Calculated with PW91 in GPAW, the maximum gap near the Fermi level and maximum atomic spin moment of 12 point defects in crystals that contain gallium are summarized in the following table. The crystal structures used here had previously been relaxed with PBEsol.

```
crystal     crystal structure                                            defect  max. gap near the Fermi level (eV)  max. spin moment of an atom (μB)
GaAl3N4                  P3m1                        Fe-doped, cell of 32 atoms                                 0.7                              3.65
Ga2InAs3                I-4m2                        Ti-doped, cell of 30 atoms                                 0.6                              0.61
ZnGa2O4                spinel                        Au-doped, cell of 28 atoms                                 0.8                              0.47
AlGa3O6                    R3        Ga vacancy (site 3 of 3), cell of 39 atoms                                 3.1                              0.28
GaAlN2                   P3m1        Al vacancy (site 2 of 2), cell of 31 atoms                                 1.5                              0.25
Y2GaN3                   P3m1         Y vacancy (site 1 of 4), cell of 35 atoms                                 0.5                              0.24
Ga2InN3                 I-4m2                      In vacancy, cell of 29 atoms                                 0.4                              0.22
GaInN2                    R3m                      Ga vacancy, cell of 27 atoms                                 0.3                              0.22
AlGa2InO6                  R3                        Pb-doped, cell of 40 atoms                                 1.4                              0.21
AlGaO3                   C2/m                        Pb-doped, cell of 30 atoms                                 1.5                              0.19
Al2Ga3InN6               P3m1         N vacancy (site 4 of 6), cell of 35 atoms                                 1.1                              0.05
AlGa4InP6                  Cm  Ga-on-P antisite (site 2 of 6), cell of 24 atoms                                 0.4                              0.00
```

At 3.1 eV, the maximum gap near the Fermi level of the Ga vacancy in AlGa3O6 is the largest in the table. That of the Ga vacancy in GaInN2, 0.3 eV, is the smallest. In the present data, maximum gap near the Fermi level and maximum atomic spin moment vary largely independently of each other. Averaged over the 4 crystals that contain oxygen, the maximum gap near the Fermi level is 1.7 eV. The remaining ones average 0.7 eV.